# Minimum direct gap, ionisation energy and electron affinity of single layers

We calculated the minimum direct gap, ionisation energy and electron affinity of 9 single layers with PBE, running the calculations in GPAW. The table gathers the results. Before these calculations, the crystal structures had been relaxed with a different method, PBE+D3(BJ).

```
crystal    minimum direct gap (eV)  ionisation energy (eV)  electron affinity (eV)
BiSbTe3                      1.082                     4.9                    4.00
HfPt3Se8                     0.791                     5.1                    4.51
WMoSe4                       1.518                     5.2                    3.67
Hf3TiSe7S                    0.377                     5.5                    5.17
WMoS4                        1.780                     5.8                    4.03
Sb2S3                        1.357                     6.0                    4.60
HfBrN                        2.134                     6.1                    3.96
WMoO4                        1.726                     6.6                    5.40
CdCl2                        3.937                     8.0                    4.04
```

In this table, minimum direct gap and ionisation energy tend to move in the same direction, with a larger minimum direct gap in most cases pairing with a higher ionisation energy. BiSbTe3 and Hf3TiSe7S run against this tendency. BiSbTe3 has the larger minimum direct gap of the two (1.082 eV and 0.377 eV), while its ionisation energy is lower (4.9 eV and 5.5 eV). The largest minimum direct gap belongs to CdCl2 (3.937 eV), the smallest to Hf3TiSe7S (0.377 eV). The 3 crystals that contain selenium have a mean minimum direct gap of 0.895 eV. For the others the mean is 2.003 eV.